## Poisson's ratio and Grüneisen parameter of crystals of space group R3m that contain sulfur

Each row is one of 12 crystals of space group R3m that contain sulfur. The columns give the Poisson's ratio and Grüneisen parameter. These are calculated values, obtained with PBEsol in VASP.

```
crystal  Poisson's ratio  Grüneisen parameter at 300 K
MgHgS2            0.3713                          0.36
CdHgS2            0.3758                          0.44
MgCdS2            0.3655                          0.49
ZnCdSeS           0.3404                          0.69
BeHgS2            0.3197                          0.70
MgZnSeS           0.3348                          0.71
ZnHgTeS           0.3339                          0.84
ZnBeS2            0.2776                          0.86
Zn2TeS            0.3025                          0.94
GeSnSeS           0.2438                          1.13
NiS               0.2937                          1.63
SnPbSeS           0.2633                          2.24
```

Crystals with a higher Poisson's ratio mostly have a smaller Grüneisen parameter. There are exceptions. CdHgS2 is an exception. Its Poisson's ratio is higher than that of MgHgS2 (0.3758 against 0.3713). Yet its Grüneisen parameter is larger: 0.44 against 0.36.